Here are the mean nearest-neighbour distance, density of states near the Fermi level and work function of 8 films with (110) faces that contain silver. None of these values is taken from experiment: each comes from my own PBEsol calculation in VASP.

| crystal | crystal structure | film | mean nearest-neighbour distance (Å) | DOS within 0.2 eV of the Fermi level (states/eV per atom) | work function (eV) |
|---|---|---|---|---|---|
| La2ScAg3(110) | – | 7 Å, La at the surface | 2.8894 | 1.204 | 2.7 |
| LaMgAg2(110) | – | 10 Å, La at the surface | 2.9013 | 0.792 | 2.8 |
| Lu2ScAg3(110) | – | 7 Å, Lu at the surface | 2.8792 | 0.925 | 3.6 |
| Mg2AgAu(110) | – | 9 Å, Ag at the surface | 2.8027 | 0.383 | 4.0 |
| In3Ag2(110) | – | 13 Å, Ag at the surface | 2.8759 | 0.363 | 4.3 |
| Ni2AgMo3(110) | – | 11 Å, Ag at the surface | 2.5452 | 0.788 | 4.8 |
| Ag5Au4(110) | I4/mmm | 12.2 Å | 2.8463 | 0.302 | 4.8 |
| AgW4(110) | I4/mmm | 4.6 Å | 2.5204 | 0.971 | 4.9 |

Crystals with a larger work function mostly have a smaller mean nearest-neighbour distance. Not every pair follows this. For LaMgAg2(110) the work function is 2.8 eV and for La2ScAg3(110) it is 2.7 eV, so LaMgAg2(110) has the larger work function, yet the mean nearest-neighbour distance of LaMgAg2(110), 2.9013 Å, is larger than that of La2ScAg3(110), 2.8894 Å.